# Calculated distance to the site's neighbours and change in volume per atom for point defects in crystals that contain mercury

Here are 20 point defects in crystals that contain mercury. For each one we give the distance to the site's neighbours and change in volume per atom, calculated with LDA in CP2K.

```
crystal      crystal structure                                                               defect  mean distance to neighbours (Å)  change in volume (%)
CdHgTeSe                  P3m1                                                               25% Cl                           2.8240                 2.025
HgSe               zinc blende                                                              3.7% Al                           2.4299                -0.300
ZnHgTeS                   Pmm2                                           Sb-doped, cell of 32 atoms                           2.6159                -0.383
ZnCd5Hg2Se8                 Cm                                           As-doped, cell of 32 atoms                           2.5431                -0.269
Cu2HgSiSe4                 I-4                                            B-doped, cell of 32 atoms                           2.0876                -2.480
HgS                zinc blende                                           As-doped, cell of 54 atoms                           2.4825                 0.459
CdHg3Se4                 P-42m  Ga-doped, −0.5% biaxial strain in the (001) plane, cell of 32 atoms                           2.4496                -0.322
CdHgTeS                   P3m1                      25% V, +0.8% biaxial strain in the (0001) plane                           2.5293                -1.444
Cd2HgTe3                  P3m1                                           Se-doped, cell of 24 atoms                           2.6586                -1.526
HgTe               zinc blende                                            I-doped, cell of 32 atoms                           3.0743                 1.744
ZnHg3Se2S2                Pmm2                                           Br-doped, cell of 32 atoms                           2.8365                 1.665
GaCuHg2Te4                 I-4                                           Mg-doped, cell of 40 atoms                           2.7690                 2.020
Cu2HgGeS4                I-42m                                           Zn-doped, cell of 32 atoms                           2.3530                -1.654
CaHgSO                  P6_3mc                    12.5% F, +1.6% biaxial strain in the (0001) plane                           2.4998                 0.836
CdHg2Te2Se                P3m1                                           Br-doped, cell of 24 atoms                           2.9433                 2.385
HgZnTe2                 P6_3mc                                           Al-doped, cell of 32 atoms                           2.6725                 1.213
HgCN2                   P2_1/c                                           Zn-doped, cell of 32 atoms                           1.9642                -1.880
Zn3Hg3Te5S                P3m1                                                             16.7% Cu                           2.5656                -1.241
Cd3Hg3Se4S2               P3m1                                                               25% Sb                           2.7818                 2.236
Hg4Te3S                  I-42m                                            P-doped, cell of 32 atoms                           2.4443                -0.532
```

The distance to the site's neighbours spans a range from 1.9642 Å for Zn-doped HgCN2 to 3.0743 Å for I-doped HgTe. Compare the distance to the site's neighbours with the change in volume per atom. On the whole, a larger distance to the site's neighbours comes with a larger change in volume per atom. Se-doped Cd2HgTe3 and HgSe with 3.7% Al break the pattern. Se-doped Cd2HgTe3 has the larger distance to the site's neighbours, at 2.6586 Å against 2.4299 Å. Its change in volume per atom, -1.526 %, is smaller than the -0.300 % of HgSe with 3.7% Al. The mean distance to the site's neighbours is 2.7097 Å for the 10 crystals that contain tellurium. It is 2.4428 Å for all the others.